### Calculated values: Debye temperature, density, shear modulus and formation energy of crystals that contain iridium

The table below lists the Debye temperature, density, shear modulus and formation energy of 18 crystals that contain iridium, calculated with PET-OMat-S in UPET. It remains open, from calculations like these, whether each crystal can be made. Some of them exist only on paper.

| crystal | elastic Debye temperature (K) | density (g/cm³) | shear modulus (GPa) | formation energy (eV/atom) |
|---|---|---|---|---|
| CuPtIr (half-Heusler) | 174.35 | 15.828 | 26 | 0.56 |
| Sr3Ir2S7 (C2/m) | 199.16 | 5.453 | 15 | -0.96 |
| NiIrAs (P4/nmm) | 273.22 | 13.278 | 50 | -0.07 |
| TaIrSn (half-Heusler) | 276.68 | 13.518 | 69 | -0.50 |
| Pd3Ir (C2/c) | 302.95 | 14.158 | 71 | 0.07 |
| Pd3Ir (Cu3Au type) | 306.24 | 14.175 | 72 | 0.13 |
| Co2PdIrGe4 (Pm) | 321.45 | 9.837 | 55 | -0.27 |
| TiIrSi2 (Pmc2_1) | 343.87 | 8.561 | 53 | -0.51 |
| HfCoIr2Si4 (Pm) | 349.79 | 10.420 | 69 | -0.54 |
| Ni2Cu3PtIr3 (P31m) | 352.20 | 15.118 | 94 | 0.04 |
| FeNiIr2 (P-6m2) | 389.25 | 16.199 | 121 | -0.02 |
| ZrIr3 (Cu3Au type) | 390.54 | 17.628 | 154 | -0.75 |
| TiNi3Ir3W (Pmm2) | 400.09 | 15.265 | 125 | -0.39 |
| TiVIrMo (F-43m) | 420.27 | 10.982 | 105 | -0.53 |
| NiIrRu2 (Pmm2) | 424.19 | 14.090 | 129 | 0.05 |
| CoNi2IrSi4 (P2_1/m) | 434.71 | 7.815 | 73 | -0.54 |
| Co2PdIrSi4 (Pm) | 438.69 | 8.329 | 81 | -0.57 |
| Co3IrSi4 (Pm) | 489.83 | 8.050 | 94 | -0.55 |

In most cases, a crystal with a higher shear modulus than another also has the higher Debye temperature of the two. The tendency does not hold for ZrIr3 and Co3IrSi4: ZrIr3 has the higher shear modulus of the two, 154 GPa against 94 GPa, but its Debye temperature, 390.54 K, is lower than that of Co3IrSi4, 489.83 K. At 154 GPa, ZrIr3 has the highest shear modulus in the table, and Sr3Ir2S7, at 15 GPa, has the lowest. In terms of shear modulus, Pd3Ir (Cu3Au type) (72 GPa) and CoNi2IrSi4 (73 GPa) are almost indistinguishable. Their Debye temperature, however, is 306.24 K and 434.71 K respectively.